For 12 crystals that contain arsenic, the table lists elastic constant C44, elastic constant C33 and Young's modulus. These are calculated values, obtained with MACE-MPA-0 in MACE.

```
crystal      structure  C44 (GPa)  C33 (GPa)  Young's modulus (GPa)
BaAu4As2          R-3m          5       78.7                   27.6
Cd4As2Se         P-6m2          8       75.1                   30.4
Ga2AgAsSe2       I-4m2         21       77.8                   47.5
Al4InSb4As         R3m         20       94.2                   59.3
BaSrCd4As4       P-3m1         23       72.2                   64.0
AlGa7As6N2         R3m         30      150.1                   69.7
Li2PbAsN        P4/mmm         17       96.2                   70.6
Mg3Pb2As2O2     I4/mmm         30       71.3                   79.4
In4AsP3           R-3m         38      107.5                   85.5
Al4Ga3As7          R3m         30      138.6                   90.0
Ga6AsN5           P3m1         44      222.2                  145.6
AlBAsN            P3m1         59      275.3                  169.1
```

If you compare two crystals, the one with the higher elastic constant C44 usually has the higher Young's modulus as well. The trend breaks down for Ga2AgAsSe2 and Li2PbAsN. Although Ga2AgAsSe2 has the higher elastic constant C44 of the two (21 GPa and 17 GPa), its Young's modulus is lower than that of Li2PbAsN (47.5 GPa and 70.6 GPa). Averaged over the 4 crystals that contain nitrogen, the Young's modulus is 113.8 GPa. For the others it is 60.5 GPa.